# Crystals of space group P3m1, calculated densities of states near the Fermi level

Listed are 10 crystals of space group P3m1 with their densities of states near the Fermi level, as calculated with LDA in GPAW 26.7.0. Before the calculations, each structure was relaxed with PBE. The mean atomic mass column follows directly from each formula and was not calculated.

| crystal | DOS within 0.2 eV of the Fermi level (states/eV per atom) | mean atomic mass (u) |
|---|---|---|
| AlGa3Sb3P | 0.062 | 79 |
| Ga2PN | 0.088 | 46 |
| TaPC2 | 0.266 | 59 |
| InAgSO | 0.418 | 68 |
| TaSbC2 | 0.443 | 82 |
| InAgTeO | 0.444 | 92 |
| PdTeSe | 0.450 | 104 |
| InAgSeO | 0.480 | 79 |
| TiMoN2 | 0.564 | 43 |
| TiMoC | 0.670 | 52 |

In this set, the density of states near the Fermi level does not follow the mean atomic mass in any clear way.